We calculate the band gap and maximum zone-centre phonon frequency without LO shift of 6 crystals that contain copper with PBEsol+U, running SIESTA, and collect the results in this table.

| crystal | structure | band gap (eV) | max. phonon at Γ, no LO shift (cm⁻¹) |
|---|---|---|---|
| ScIn2Cu3O6 | P-3m1 | 0.6 | 719.1 |
| GaIn2Cu3O6 | P-3m1 | 0.4 | 718.6 |
| GaInCu2O4 | P-3m1 | 0.5 | 714.7 |
| Cu2PbO2 | I4_1/amd | 0.9 | 594.9 |
| CuInS2 | P6_3/mmc | 1.1 | 442.5 |
| InCuSe2 | P6_3/mmc | 0.3 | 327.9 |

At 1.1 eV, the band gap of CuInS2 is the largest in the table. InCuSe2 sits at the other end with 0.3 eV. The maximum zone-centre phonon frequency without LO shift and the band gap show no clear relation in this table.